We calculate the minimum direct gaps of 9 crystals that contain selenium. We use HSE06@PBE and run the calculations in GPAW 26.7.0. The table below shows the results. The geometries are those relaxed with PBE+D3(BJ), not with the method used for the values. The mean atomic mass is not a calculated result. It follows from the formula alone. We cannot tell from these calculations whether all the crystals can be made. Some of them are so far only on paper.

| crystal | structure | mean atomic mass (u) | minimum direct gap (eV) |
|---|---|---|---|
| LiSe2ClO2 | Imm2 | 38.72 | 1.923 |
| W4Te3Se5 | Cm | 126.08 | 1.424 |
| Al4SeS3 | P3m1 | 35.38 | 3.111 |
| W4SeS7 | R3m | 86.56 | 2.068 |
| Bi2Sb2Te5Se | Pm | 137.85 | 0.448 |
| HgSe | P3_221 | 139.78 | 1.227 |
| W2Se3S | P-3m1 | 106.11 | 2.031 |
| SbSeBr | Pnma | 93.55 | 1.975 |
| Bi2Sb2TeSe4S | Pm | 113.70 | 0.524 |

As a rule, a higher mean atomic mass comes with a smaller minimum direct gap. The rule is a tendency, not a law. An exception is W2Se3S against LiSe2ClO2: W2Se3S has the higher mean atomic mass of the two (106.11 u against 38.72 u), yet its minimum direct gap of 2.031 eV is larger than that of LiSe2ClO2 (1.923 eV). Group the crystals. Those that contain tellurium (3 of them) average 0.799 eV in minimum direct gap. The remaining ones average 2.056 eV.